### Calculated volume per atom and density for crystals that contain phosphorus

The table lists 6 crystals that contain phosphorus together with their volume per atom and density, as calculated with PBE in the unnamed code. The mean atomic mass in the table follows from the formula alone, so no calculation was needed for it.

```
crystal          structure  volume per atom (Å³)  density (g/cm³)  mean atomic mass (u)
Al5P2                P-3m1                 19.31            2.418                    28
Sc3BP2              I4/mmm                 17.55            3.274                    35
AlInAsP3             P-6m2                 23.93            3.581                    52
BaCaP3            P6_3/mmc                 23.81            3.771                    54
B3Sb2P              P4/mmm                 21.50            3.951                    51
FePTe3    cubic perovskite                 28.47            5.479                    94
```

On the whole, the volume per atom follows the mean atomic mass upward, although some crystals may not fit the trend. Sc3BP2 and Al5P2 go against this. The mean atomic mass of Sc3BP2 is higher (35 u versus 28 u), but its volume per atom, 17.55 Å³, is smaller than the 19.31 Å³ of Al5P2. FePTe3 comes out on top for volume per atom with 28.47 Å³, while Sc3BP2 sits at the bottom with 17.55 Å³. Keep in mind that PBE typically overestimates volumes slightly, and the densities are slightly too low as a result.